## Maximum atomic spin moments of crystals of space group R3 that contain oxygen

This table gives calculated values of the maximum atomic spin moments for 7 crystals of space group R3 that contain oxygen. The calculations used r2SCAN as implemented in VASP 6.6.1. The crystal structures had been relaxed with PBE+U before these calculations. Unlike the other columns, the mean atomic mass is not calculated but taken from the formula of each crystal.

```
crystal    mean atomic mass (u)  max. spin moment of an atom (μB)
Mn3SbO4F3                    37                              4.54
GaNi2BiO6                    49                              1.63
FeNi2TeO6                    40                              3.96
VMn3O4F3                     31                              4.51
Mn3PO4F3                     29                              4.56
Mn3AsO4F3                    33                              4.54
Zn2NiMoO6                    38                              1.65
```

Of the crystals in the table, Mn3PO4F3 has the largest maximum atomic spin moment at 4.56 μB, and GaNi2BiO6 has the smallest, at 1.63 μB. The maximum atomic spin moment and the mean atomic mass broadly move in opposite directions: where the maximum atomic spin moment is larger, the mean atomic mass is mostly lower. One counterexample is Mn3SbO4F3, whose maximum atomic spin moment of 4.54 μB is larger than that of VMn3O4F3 (4.51 μB), although its mean atomic mass, 37 u, is higher than the 31 u of VMn3O4F3.